## Crystals of the Cu3Au type: lattice parameters a

For 13 crystals of the Cu3Au type, lattice parameters a were calculated with VASP at the PBE level, and the results are collected below. Mean atomic masses were taken from the formulas, not from the calculations.

```
crystal   a (Å)  mean atomic mass (u)
K3Sc     5.9671                    41
Ba3Zn    5.7327                   119
SrLi3    4.8619                    27
Sn3C     4.4962                    92
CsCu3    4.4818                    81
Y3N      4.4236                    70
GaAs3    4.2845                    74
PtAs3    4.1501                   105
ZrP3     4.0127                    46
GaSi3    3.9746                    38
W3O      3.8909                   142
B3Bi     3.8356                    60
WF3      3.4017                    60
```

Ranked by lattice parameter a, K3Sc stands at the top with 5.9671 Å and WF3 at the bottom with 3.4017 Å. As far as this table goes, knowing the mean atomic mass says little about the lattice parameter a.